This section reports calculated values of the formation energy, volume per atom and minimum direct gap for 10 crystals of three elements. All calculations were carried out in CP2K 2026.2 at the optB88-vdW level.

| crystal | formation energy (eV/atom) | volume per atom (Å³) | minimum direct gap (eV) |
|---|---|---|---|
| GeBi2Te4 (R3m) | -0.2042 | 34.8 | 0.386 |
| GaInSe2 (P-3m1) | -0.5338 | 28.4 | 0.169 |
| GaInSe2 (P6_3mc) | -0.5394 | 28.3 | 0.155 |
| KCaBi (P4/nmm) | -0.7820 | 40.8 | 1.185 |
| CdGe2I6 (P-3m1) | -0.8180 | 37.8 | 2.171 |
| Mo2SeS3 (P2_1/m) | -0.9563 | 19.3 | 1.390 |
| LaTlSe2 (R-3m) | -1.5021 | 32.7 | 2.052 |
| HfSeS (P2_1/m) | -1.6554 | 24.2 | 0.968 |
| CaGeCl4 (P4/nmm) | -1.7031 | 24.5 | 3.308 |
| Sr4Te3S (Pm-3m) | -1.9490 | 35.0 | 2.038 |

Among the entries, CaGeCl4 has the largest minimum direct gap, at 3.308 eV, and GaInSe2 (P6_3mc) has the smallest minimum direct gap, at 0.155 eV. As a rule, though not without exceptions, a larger minimum direct gap is accompanied by a lower formation energy. Against this tendency, CdGe2I6 has a larger minimum direct gap than HfSeS (2.171 eV and 0.968 eV) but a higher formation energy (-0.8180 eV/atom and -1.6554 eV/atom).